# Ionisation energy, band gap and electron affinity across films that contain zinc

Calculations with HSE06 in VASP 6.6.1 supplied the ionisation energy, band gap and electron affinity for the 11 films that contain zinc listed here. The atomic positions and cell shapes come from a prior relaxation at the PBE level.

<table>
<tr><th>crystal</th><th>crystal structure</th><th>film</th><th>ionisation energy (eV)</th><th>band gap (eV)</th><th>electron affinity (eV)</th></tr>
<tr><td>K4ZnP2(11-20)</td><td>R-3m</td><td>14.2 Å</td><td>3.05</td><td>1.00</td><td>2.0</td></tr>
<tr><td>HgZnTe2(11-20)</td><td>R3m</td><td>11.3 Å</td><td>5.54</td><td>1.48</td><td>4.1</td></tr>
<tr><td>ZnGeN2(11-20)</td><td>R3m</td><td>4.8 Å</td><td>6.41</td><td>1.51</td><td>4.9</td></tr>
<tr><td>Li2Zn2AsP(11-20)</td><td>R3m</td><td>8.3 Å</td><td>4.50</td><td>1.94</td><td>2.6</td></tr>
<tr><td>ZnHgSe2(11-20)</td><td>P3m1</td><td>8.5 Å</td><td>6.22</td><td>1.99</td><td>4.2</td></tr>
<tr><td>ZnHg2SeS2(11-20)</td><td>P3m1</td><td>6.2 Å</td><td>6.26</td><td>2.00</td><td>4.3</td></tr>
<tr><td>ZnCdO2(11-20)</td><td>P3m1</td><td>6.9 Å</td><td>6.80</td><td>2.23</td><td>4.6</td></tr>
<tr><td>Zn4CdTe5(100)</td><td>I-4m2</td><td>8.9 Å</td><td>5.74</td><td>2.40</td><td>3.3</td></tr>
<tr><td>MgZnO2(11-20)</td><td>P3m1</td><td>8.2 Å</td><td>6.89</td><td>3.70</td><td>3.2</td></tr>
<tr><td>ZnBeO2(11-20)</td><td>P3m1</td><td>5.9 Å</td><td>7.30</td><td>4.23</td><td>3.1</td></tr>
<tr><td>MgZnF4(100)</td><td>P-42_1m</td><td>9.5 Å</td><td>10.62</td><td>6.83</td><td>3.8</td></tr>
</table>

The ionisation energy ranges from 3.05 eV for K4ZnP2(11-20) to 10.62 eV for MgZnF4(100). As a rule, though not without exceptions, the ionisation energy rises with the band gap. One departure from the rule concerns Zn4CdTe5(100) and ZnGeN2(11-20). Although Zn4CdTe5(100) has the larger band gap (2.40 eV, compared with 1.51 eV), its ionisation energy of 5.74 eV is lower than the 6.41 eV of ZnGeN2(11-20).